Effective electron mass and band gap of crystals with the half-Heusler structure

Take 11 crystals with the half-Heusler structure. Their effective electron mass and band gap, as listed below, were obtained from WC calculations in FLEUR MaX-R8.1. The geometries were fixed in advance. They had been relaxed with r2SCAN. One column is different. The mean atomic mass comes from the formula, not from the calculations. Band gaps calculated with WC are usually smaller than measured ones.

| crystal | mean atomic mass (u) | electron mass (mₑ) | band gap (eV) |
|---|---|---|---|
| HfInAu | 163.43 | 0.30 | 0.36 |
| TiInAu | 119.89 | 0.57 | 0.43 |
| TiNiSn | 75.09 | 0.76 | 0.45 |
| NbFeP | 59.91 | 0.28 | 0.47 |
| ScNiAs | 59.52 | 1.04 | 0.48 |
| VCoSi | 45.99 | 0.34 | 0.55 |
| ScNiP | 44.87 | 1.13 | 0.59 |
| NbFeBi | 119.24 | 0.34 | 0.59 |
| TaIrSi | 133.75 | 0.25 | 0.75 |
| TaIrGe | 148.60 | 0.27 | 0.90 |
| TaIrSn | 163.96 | 0.28 | 0.93 |

Put the mean atomic mass next to the effective electron mass. Where the mean atomic mass is higher, the effective electron mass is mostly smaller. Not every pair follows this. For TiInAu, the mean atomic mass is 119.89 u, above the 59.91 u of NbFeP. But the effective electron mass of TiInAu is 0.57 mₑ, which is larger than the 0.28 mₑ of NbFeP. TiNiSn and VCoSi are another case. Compare the mean atomic mass first: 75.09 u for TiNiSn and 45.99 u for VCoSi. So TiNiSn has the higher mean atomic mass. Now the effective electron mass: 0.76 mₑ for TiNiSn and 0.34 mₑ for VCoSi. So the effective electron mass of TiNiSn is larger, which goes against the tendency. The mean atomic mass of NbFeP is 59.91 u. That of ScNiAs is 59.52 u, nearly the same. But their effective electron mass values, 0.28 mₑ and 1.04 mₑ, are clearly apart. Now split the table. 3 crystals contain nickel. Their mean effective electron mass is 0.98 mₑ. The others average 0.33 mₑ.